### Point defects in crystals that contain tellurium: maximum gap near the Fermi level and change in volume per atom

The table lists maximum gap near the Fermi level and change in volume per atom for 16 point defects in crystals that contain tellurium, calculated with PBE+D3(BJ) in the unnamed code.

| crystal | crystal structure | defect | max. gap near the Fermi level (eV) | change in volume (%) |
|---|---|---|---|---|
| Te6Br2O11 | Cmcm | Cl-doped, cell of 38 atoms | 2.751 | -0.8 |
| Bi2Sb2Te5S | Pm | Br-doped, cell of 40 atoms | 0.271 | 1.1 |
| Bi3SbTe6 | P1 | P-doped, cell of 30 atoms | 0.217 | -2.6 |
| BiSb3Te4S2 | R3m | Se-doped, cell of 30 atoms | 0.398 | 0.7 |
| BiSbTeSe2 | R3m | I-doped, cell of 35 atoms | 0.424 | 1.4 |
| W4Te3Se5 | Cm | Sb-doped, cell of 24 atoms | 0.545 | 0.3 |
| Ga4TeSe3 | P3m1 | S-doped, cell of 32 atoms | 0.554 | -0.7 |
| Ga2TeSe | R3m | Cl-doped, −0.5% biaxial strain in the (0001) plane, cell of 28 atoms | 0.409 | -0.1 |
| Al3Tl3TeSe5 | Cm | Ge-doped, cell of 36 atoms | 0.391 | 0.3 |
| ScSbTeSe2 | R3m | S-doped, cell of 35 atoms | 0.560 | -0.9 |
| WTeSe | P-6m2 | Nb-doped, cell of 24 atoms | 0.472 | 1.0 |
| Bi2Te3 | R-3m | Cl-doped, cell of 35 atoms | 0.309 | 0.0 |
| W2TeSe3 | P3m1 | 11.1% P | 0.716 | -0.9 |
| BiSb3Te3S3 | R3m | 8.33% P | 0.239 | -1.8 |
| WMoTe2Se2 | P3m1 | Bi-doped, cell of 24 atoms | 0.305 | 0.0 |
| WTeS | R3m | As-doped, cell of 36 atoms | 0.409 | -0.2 |

The change in volume per atom ranges from -2.6 % for P-doped Bi3SbTe6 to 1.4 % for I-doped BiSbTeSe2. Sorting the crystals by change in volume per atom does not bring any clear order into their maximum gaps near the Fermi level.